We calculated the minimum optical phonon frequency, Young's modulus, transverse speed of sound and formation energy of 17 crystals that contain silver with PBE in the unnamed plane-wave code and give the results in the table.

```
crystal,structure,min. optical phonon at Γ (cm⁻¹),Young's modulus (GPa),transverse speed of sound (km/s),formation energy (eV/atom)
TiAg2MoO6,P4/mmm,-229,200,3.5,-1.580
Ti2CuAg,P4mm,144,143,2.8,-0.084
ZnAgPt2,P4/mmm,67,136,1.8,-0.283
CuAgPd2,C2/m,87,127,2.1,-0.055
AgAuPd2,C2/m,78,124,1.9,-0.074
AgHgPd2,C2/m,80,88,1.6,-0.077
MgHfTlAg,F-43m,87,82,1.7,0.047
MgTiTlAg,F-43m,84,82,2.0,0.061
InCu2Ag,P4/mmm,51,70,1.7,0.050
AgPtSn2,P-3m1,67,62,1.5,-0.287
CuAgSn,I4/mmm,58,39,1.3,0.044
CaLa2CdAg4,P4/mmm,14,36,1.4,-0.284
GaAgAsCl,I2_12_12_1,28,33,1.7,-0.312
La2TlCdAg4,P4/mmm,-31,31,1.1,-0.275
BaZrAg2Te4,Cmm2,23,23,1.3,-0.750
Ag4GeCS6,Cm,21,19,1.3,-0.021
LiAgCl2,Pmn2_1,24,16,1.4,-1.175
```

The highest transverse speed of sound in the set belongs to TiAg2MoO6 at 3.5 km/s, the lowest to La2TlCdAg4 at 1.1 km/s. The Young's modulus and the transverse speed of sound tend to go together. A higher Young's modulus usually comes with a higher transverse speed of sound. This does not hold for AgPtSn2 against GaAgAsCl. With 62 GPa its Young's modulus is higher than the 33 GPa of GaAgAsCl, but its transverse speed of sound is lower: 1.5 km/s compared with 1.7 km/s. The same holds for La2TlCdAg4 against LiAgCl2. With 31 GPa, the Young's modulus of La2TlCdAg4 is higher than that of LiAgCl2 (16 GPa), and still the transverse speed of sound of La2TlCdAg4, 1.1 km/s, is lower than that of LiAgCl2, 1.4 km/s. The mean transverse speed of sound is 2.8 km/s for the 3 crystals that contain titanium and 1.6 km/s for those that do not. Negative entries in the phonon table are the usual way of writing imaginary frequencies. An imaginary frequency means the structure, as given, is not stable. A calculation of this type cannot show that a crystal can be made. Several of the crystals here are so far only on paper.